### Calculated minimum direct gap, mean nearest-neighbour distance, formation energy and density for a set of crystals of space group P3m1 that contain selenium

This screening covered 8 crystals of space group P3m1 that contain selenium. Their minimum direct gap, mean nearest-neighbour distance, formation energy and density were computed with LDA in SIESTA and are collected in the table.

| crystal | minimum direct gap (eV) | mean nearest-neighbour distance (Å) | formation energy (eV/atom) | density (g/cm³) |
|---|---|---|---|---|
| W3MoSeS7 | 1.644 | 2.403 | -1.0735 | 7.601 |
| ZrSnSe2S2 | 1.145 | 2.608 | -1.0247 | 5.155 |
| Mg2Cd4SeS5 | 1.051 | 2.482 | -0.9470 | 4.240 |
| ScGe2SbSe5 | 0.647 | 2.711 | -0.6841 | 5.672 |
| Al2Ga5InSe8 | 0.816 | 2.469 | -0.5939 | 4.952 |
| Mg3Zn3Te5Se | 1.011 | 2.641 | -0.5436 | 4.638 |
| GaInSe2 | 0.315 | 2.543 | -0.5172 | 5.454 |
| Cd4Sn2Te3Se3 | 0.392 | 2.706 | -0.2004 | 5.566 |

In this set, a larger minimum direct gap generally comes with a lower formation energy, although the relation is not strict. The trend has exceptions. Mg3Zn3Te5Se has a larger minimum direct gap than ScGe2SbSe5 (1.011 eV against 0.647 eV), yet its formation energy, -0.5436 eV/atom, is higher than that of ScGe2SbSe5, -0.6841 eV/atom. Mean formation energy: -1.0151 eV/atom for the 3 crystals that contain sulfur, -0.5078 eV/atom for all others.